## Mean nearest-neighbour distance, net spin moment per atom and density of crystals that contain zirconium

For 6 crystals that contain zirconium we calculated the mean nearest-neighbour distance, net spin moment per atom and density with PBEsol in VASP 6.6.1, and the results are gathered in the table below.

| crystal | structure | mean nearest-neighbour distance (Å) | net moment per atom (μB) | density (g/cm³) |
|---|---|---|---|---|
| ZrHfV2O8 | C222 | 1.95 | 0.164 | 5.6 |
| ZrVF6 | Fm-3m | 2.02 | 0.000 | 3.2 |
| ZrRuPb2O6 | R3m | 2.10 | 0.200 | 8.9 |
| Ba2ZrMoO6 | Fm-3m | 2.19 | 0.056 | 6.7 |
| Zr5CrN6 | Pmmm | 2.22 | 0.209 | 7.2 |
| EuZrS2F2 | P4mm | 2.49 | 1.112 | 6.2 |

Looking at the mean nearest-neighbour distance, the values span from 1.95 Å for ZrHfV2O8 to 2.49 Å for EuZrS2F2. The mean nearest-neighbour distance and the net spin moment per atom broadly move together here, with a larger mean nearest-neighbour distance typically paired with a larger net spin moment per atom. ZrVF6 and ZrHfV2O8 break the pattern: ZrVF6 has the larger mean nearest-neighbour distance of the two (2.02 Å versus 1.95 Å), and still its net spin moment per atom (0.000 μB) is smaller than that of ZrHfV2O8 (0.164 μB).